For 17 crystals of four elements, the densities of states near the Fermi level were calculated with r2SCAN, using VASP. The results are gathered in the table below. The crystal structures were relaxed beforehand with PBEsol, a different method from the one used for these values. Unlike the other columns, the mean atomic mass does not come from the calculations but from the formula of each crystal.

| crystal | DOS within 0.2 eV of the Fermi level (states/eV per atom) | mean atomic mass (u) |
|---|---|---|
| ScTi2BiO6 (P4/mmm) | 0.82 | 44.57 |
| Mn2PdSe2S (P3m1) | 0.23 | 67.72 |
| ZrHf2Nb2N5 (R3m) | 0.32 | 70.41 |
| ZrW3Si2Ge2 (Pmm2) | 0.41 | 105.52 |
| PdIrSiGe (Pmn2_1) | 0.16 | 99.84 |
| Pd2Pt2Si3Ge (Pm) | 0.23 | 94.99 |
| CeLuMgGe2 (Cmmm) | 0.81 | 96.93 |
| V2InAgO6 (P4/mmm) | 0.28 | 42.06 |
| Cs2LiAsBr6 (P4/mmm) | 0.18 | 82.71 |
| SnPbSeO2 (I4mm) | 0.38 | 87.38 |
| Hf2TiTaSi4 (Pmmm) | 0.49 | 87.27 |
| Hf2Ti2NbN5 (I4mm) | 0.34 | 61.57 |
| ErMn2AlAs (I4mm) | 1.37 | 75.81 |
| Ga4CdNiBi4 (C222) | 0.48 | 128.59 |
| CoPtRuSi6 (P3m1) | 0.33 | 58.18 |
| NbSn2BiO6 (P4/mmm) | 0.24 | 63.53 |
| Ti2Ta3Si2C3 (R3m) | 0.53 | 73.08 |

If we compare the density of states near the Fermi level with the mean atomic mass, no clear pattern appears in this set of crystals. The density of states near the Fermi level of ErMn2AlAs, 1.37 states/eV per atom, is the highest in the table, while that of PdIrSiGe, 0.16 states/eV per atom, is the lowest. Although ScTi2BiO6 and CeLuMgGe2 differ little in density of states near the Fermi level (0.82 states/eV per atom against 0.81 states/eV per atom), their mean atomic masses are clearly apart: 44.57 u against 96.93 u.